# Crystals that contain oxygen: volume per atom, minimum optical phonon frequency and density

Listed below are 10 crystals that contain oxygen together with their volume per atom, minimum optical phonon frequency and density, as calculated in UPET at the PET-OMAD-S level.

| crystal | structure | volume per atom (Å³) | min. optical phonon at Γ (cm⁻¹) | density (g/cm³) |
|---|---|---|---|---|
| BiPO4 | I4_1/amd | 13.073 | 81.6 | 6.4 |
| SnO2 | P4_2/nmc | 11.431 | 12.8 | 7.3 |
| TaNbO5 | Pm | 13.773 | -151.7 | 6.1 |
| CrW3O12 | Cm | 13.605 | -59.1 | 6.1 |
| MgHg2O3 | P3m1 | 15.176 | -33.9 | 8.6 |
| LiCoO2 | R-3m | 7.890 | 245.7 | 5.1 |
| Cu2O | R-3m | 21.315 | 91.2 | 3.7 |
| Mg2Ni3O8 | P6_3mc | 9.790 | 87.6 | 4.6 |
| ZrGeO4 | I-4m2 | 12.406 | 151.4 | 5.1 |
| VInO4 | I4_1/amd | 12.191 | 40.5 | 5.2 |

Of the crystals listed, LiCoO2 has the highest minimum optical phonon frequency (245.7 cm⁻¹) and TaNbO5 the lowest (-151.7 cm⁻¹). The minimum optical phonon frequency and the density tend to move in opposite directions: a higher minimum optical phonon frequency mostly goes with a lower density. The trend does not hold for SnO2 and TaNbO5. Although the minimum optical phonon frequency of SnO2 is higher (12.8 cm⁻¹ against -151.7 cm⁻¹), its density of 7.3 g/cm³ is higher than the 6.1 g/cm³ of TaNbO5. Imaginary frequencies are written as negative numbers in this table. Such a frequency indicates that the structure, as set up here, is not stable.